The density of states near the Fermi level, density and degree of spin polarisation near the Fermi level shown for the following 6 crystals of space group R-3m that contain palladium were obtained by calculation, with PBE as the method and VASP 6.6.1 as the code.

```
crystal    DOS within 0.2 eV of the Fermi level (states/eV per atom)  density (g/cm³)  degree of spin polarisation (%)
Fe4Pd3                                                         0.988            9.360                            68.60
Co3Pd                                                          1.171            9.657                            71.97
Co3Pd3Sn2                                                      0.993           10.085                            58.55
Co3Pd2                                                         1.037           10.028                            70.82
Fe5Pd3Pt2                                                      1.202           11.517                            77.91
Ni3Pd2                                                         1.663           10.014                            76.87
```

The degree of spin polarisation near the Fermi level ranges from 58.55 % for Co3Pd3Sn2 to 77.91 % for Fe5Pd3Pt2. In most cases, a crystal whose degree of spin polarisation near the Fermi level is higher also has a higher density of states near the Fermi level. One exception is Fe4Pd3. Its degree of spin polarisation near the Fermi level of 68.60 % is higher than the 58.55 % of Co3Pd3Sn2, but its density of states near the Fermi level, 0.988 states/eV per atom, is lower than that of Co3Pd3Sn2, 0.993 states/eV per atom. The mean degree of spin polarisation near the Fermi level is 67.11 % among the 3 crystals that contain cobalt and 74.46 % among those that do not.